**Calculated volume per atom and formation energy for crystals of space group P6/mmm**

This table holds calculated volume per atom and formation energy for 21 crystals of space group P6/mmm. The method was PBEsol, and the program VASP 6.6.1.

| crystal | volume per atom (Å³) | formation energy (eV/atom) |
|---|---|---|
| CuC6 | 8.69 | 0.41 |
| Hf3AlB8 | 9.43 | -0.78 |
| GdNi5 | 13.11 | -0.31 |
| ThCo5 | 13.48 | -0.14 |
| LaIr3B2 | 13.67 | -0.66 |
| SrHfCu10 | 14.22 | 0.01 |
| CaZn9Co2 | 14.59 | -0.04 |
| KYCu10 | 14.72 | 0.05 |
| LaYRu6Si4 | 16.05 | -0.65 |
| NiSn | 16.82 | -0.28 |
| LaRh5 | 16.89 | -0.26 |
| CaHfPt10 | 17.41 | -0.40 |
| ZrAl2 | 17.71 | -0.45 |
| BaPd5 | 18.68 | -0.32 |
| CaHfAu10 | 19.47 | -0.16 |
| LiCd2 | 19.88 | -0.18 |
| KYAu10 | 20.15 | -0.26 |
| KYAg10 | 20.20 | -0.02 |
| CaGe2 | 22.62 | -0.42 |
| Li2La | 25.66 | 0.13 |
| Al2InBi3 | 26.66 | 0.17 |

A plot of the volume per atom against the formation energy for these crystals would show no clear trend. For the 3 entries that contain copper, the mean formation energy comes to 0.16 eV/atom. The rest of the table averages -0.28 eV/atom.